## Table: maximum atomic spin moment and mean nearest-neighbour distance of crystals that contain palladium

For 12 crystals that contain palladium, we calculated the maximum atomic spin moment and mean nearest-neighbour distance with PBE, using VASP. The results are collected in the following table. The mean atomic mass is taken from the formula of each crystal rather than from the calculations.

| crystal | structure | max. spin moment of an atom (μB) | mean nearest-neighbour distance (Å) | mean atomic mass (u) |
|---|---|---|---|---|
| Fe7Pd | Im-3m | 2.69 | 2.5209 | 62.17 |
| Co4Pd | Cmcm | 1.79 | 2.4466 | 68.43 |
| Fe4PdRu | Cmme | 2.74 | 2.4761 | 71.81 |
| Fe2PdPtB2 | Fmm2 | 2.39 | 2.2769 | 72.47 |
| FeCoNi8PdPt | Pm | 2.94 | 2.4656 | 73.82 |
| Fe2Co2NiPd3 | P2/m | 2.95 | 2.5769 | 75.94 |
| CoPd3N | P4/mmm | 1.22 | 2.1332 | 78.44 |
| Co9PdPt2 | P4/mmm | 1.78 | 2.5804 | 85.58 |
| Fe2Ni3Pd2Pt | Pmm2 | 3.15 | 2.5512 | 86.96 |
| Fe2CoNi2Pd2Pt | Pmmm | 3.10 | 2.5915 | 86.99 |
| FePd3 | P4/mmm | 3.33 | 2.7436 | 93.78 |
| Mn2PdIr | P4/mmm | 3.75 | 2.6595 | 102.13 |

Looking at the maximum atomic spin moment column, the values range from 1.22 μB for CoPd3N up to 3.75 μB for Mn2PdIr. On the whole, a larger mean nearest-neighbour distance tends to come with a larger maximum atomic spin moment. This does not hold for Co9PdPt2 and FeCoNi8PdPt. The mean nearest-neighbour distance of Co9PdPt2 is larger (2.5804 Å against 2.4656 Å), but its maximum atomic spin moment of 1.78 μB is smaller than the 2.94 μB of FeCoNi8PdPt. Splitting the table helps here: the 8 crystals that contain iron have an average maximum atomic spin moment of 2.91 μB, the other crystals one of 2.13 μB.